This table lists the gap between filled and empty levels, maximum shift of a host atom and outward shift of the neighbours of 6 selenium vacancies. All values were calculated with r2SCAN in GPAW.

<table>
<tr><th>crystal</th><th>crystal structure</th><th>defect</th><th>gap between filled and empty levels (eV)</th><th>max. shift of a host atom (Å)</th><th>mean outward shift of neighbours (Å)</th></tr>
<tr><td>NaPSe2</td><td>C2/m</td><td>Se vacancy (5-fold site), cell of 31 atoms</td><td>0.24</td><td>1.055</td><td>-0.984</td></tr>
<tr><td>GaSe</td><td>–</td><td>Se vacancy, sheet, cell of 35 atoms</td><td>1.07</td><td>0.309</td><td>-0.257</td></tr>
<tr><td>NaCuSe</td><td>P4/nmm</td><td>Se vacancy, cell of 23 atoms</td><td>1.08</td><td>1.177</td><td>-0.387</td></tr>
<tr><td>Zn3SeS2</td><td>P3m1</td><td>Se vacancy (site 1 of 2), cell of 35 atoms</td><td>1.97</td><td>0.529</td><td>-0.324</td></tr>
<tr><td>MgSe</td><td>rock salt</td><td>Se vacancy, cell of 31 atoms</td><td>1.12</td><td>0.150</td><td>-0.095</td></tr>
<tr><td>Ga2SeS</td><td>–</td><td>Se vacancy, sheet, cell of 35 atoms</td><td>1.26</td><td>0.338</td><td>-0.277</td></tr>
</table>

The maximum shift of a host atom and the outward shift of the neighbours mostly move in opposite directions here. Where the maximum shift of a host atom is larger, the outward shift of the neighbours is usually smaller. Compare the Se vacancy in NaCuSe with the Se vacancy in NaPSe2. The maximum shift of a host atom is 1.177 Å for the Se vacancy in NaCuSe and 1.055 Å for the Se vacancy in NaPSe2. By the tendency, you would expect the opposite of what we find: the outward shift of the neighbours of the Se vacancy in NaCuSe is larger, -0.387 Å against -0.984 Å.